**Computed volume per atom, density and lattice parameter b of crystals of space group Pm that contain silicon**

This table gives calculated values of the volume per atom, density and lattice parameter b for 7 crystals of space group Pm that contain silicon. The calculations used AM05 and were carried out in SIESTA.

\begin{tabular}{lrrr}
\hline
crystal & volume per atom (Å³) & density (g/cm³) & b (Å) \\
\hline
Hf2SiGe3N8 & 13.54 & 6.26 & 3.1691 \\
SiGe2Sn3N8 & 14.21 & 5.36 & 3.2310 \\
Pt4RuMoSi6 & 14.38 & 11.03 & 3.5154 \\
Zr3SiGe2N8 & 14.43 & 4.60 & 3.2370 \\
ZrVW2Si4 & 14.45 & 8.94 & 3.9989 \\
Pd3PtSi2Ge2 & 15.36 & 9.68 & 3.5371 \\
SiGe5Sn2 & 25.85 & 5.05 & 4.1705 \\
\hline
\end{tabular}

The values of the lattice parameter b span the interval between 3.1691 Å, found for Hf2SiGe3N8, and 4.1705 Å, found for SiGe5Sn2. The lattice parameter b and the volume per atom vary largely in the same direction: a larger lattice parameter b usually coincides with a larger volume per atom. Pt4RuMoSi6 and Zr3SiGe2N8 do not follow the tendency. The lattice parameter b is 3.5154 Å for Pt4RuMoSi6 and 3.2370 Å for Zr3SiGe2N8, so larger for Pt4RuMoSi6, while the volume per atom of Pt4RuMoSi6 (14.38 Å³) is smaller than that of Zr3SiGe2N8 (14.43 Å³). A comparison of averages gives a mean lattice parameter b of 3.2124 Å for the 3 crystals that contain nitrogen, against 3.8055 Å for all other entries.